**The elastic constant C33, mean nearest-neighbour distance and elastic constant C12 of crystals that contain indium**

For 11 crystals that contain indium, the elastic constant C33, mean nearest-neighbour distance and elastic constant C12 given below were calculated with PET-OMat-S using UPET.

```
crystal     structure  C33 (GPa)  mean nearest-neighbour distance (Å)  C12 (GPa)
AlIn2As3        I-4m2         77                                2.587         23
In8SbAs2P5        R3m         99                                2.609         33
InAuSb2           R3m         52                                2.745         38
Ga2In2As3N        R3m        129                                2.387         38
In2Ni2Bi         P3m1         71                                2.682         63
AlInAs2        P4/mmm        143                                2.771         69
InAu3Pd          P3m1        147                                2.726         91
InCo2Cu          P3m1        202                                2.540        101
AlInFe2Cu2      P-6m2        208                                2.448        125
InFe2Co        P4/mmm        195                                2.634        139
InFe3O6            R3        223                                2.011        142
```

The elastic constant C33 is highest for InFe3O6, with 223 GPa, and lowest for InAuSb2, with 52 GPa. Crystals with a higher elastic constant C12 generally have a higher elastic constant C33 as well. Take InAuSb2 and AlIn2As3. The elastic constant C12 of InAuSb2 is higher, 38 GPa against 23 GPa, but its elastic constant C33, 52 GPa, is lower than that of AlIn2As3, 77 GPa. The 3 crystals that contain iron have a mean elastic constant C33 of 209 GPa. For the others, the mean is 115 GPa.